For 15 crystals that contain hafnium, the Poisson's ratio, Debye temperature and shear modulus were computed at the PET-OMat-S level with UPET 0.3.1. The results are collected in the table.

| crystal | Poisson's ratio | elastic Debye temperature (K) | shear modulus (GPa) |
|---|---|---|---|
| ZrHf3Mn8 (P3m1) | 0.3792 | 271.69 | 39.9 |
| ZrHf3O8 (C222) | 0.3704 | 368.16 | 51.8 |
| HfTaRu4Si4 (P4/mmm) | 0.3571 | 352.62 | 65.0 |
| Hf2SiGe (Pmc2_1) | 0.2688 | 337.77 | 75.6 |
| NaLiHfWO6 (R3) | 0.2126 | 487.55 | 78.0 |
| HfTiSi3Ge (Cm) | 0.2297 | 454.35 | 80.2 |
| HfTiSi2Ge2 (C2) | 0.2176 | 442.20 | 83.4 |
| HfTaNb2N4 (P2/m) | 0.3634 | 417.14 | 86.4 |
| Zr2HfWO8 (P-4m2) | 0.2836 | 498.91 | 94.2 |
| HfGeO4 (Cmmm) | 0.2790 | 548.92 | 106.6 |
| Hf2Cr3N5 (I4/mmm) | 0.2567 | 535.02 | 116.5 |
| Zr2Hf3N5 (I4/mmm) | 0.2732 | 503.12 | 132.3 |
| ZrHf4NbN6 (P3m1) | 0.2762 | 494.25 | 133.3 |
| ZrHf2CrC4 (C2/m) | 0.2313 | 560.13 | 144.4 |
| Hf2NbCN2 (I4mm) | 0.2577 | 521.89 | 148.5 |

The highest Debye temperature in the table is found for ZrHf2CrC4 (560.13 K), the lowest for ZrHf3Mn8 (271.69 K). Where the shear modulus is higher, the Debye temperature is, as a rule, higher too. Against this trend, the Debye temperature of HfTaNb2N4 (417.14 K) is lower than that of NaLiHfWO6 (487.55 K), even though the shear modulus of HfTaNb2N4 (86.4 GPa) is higher than that of NaLiHfWO6 (78.0 GPa). When the 4 crystals that contain silicon are taken separately, their mean Debye temperature is 396.74 K, against 473.34 K for all others.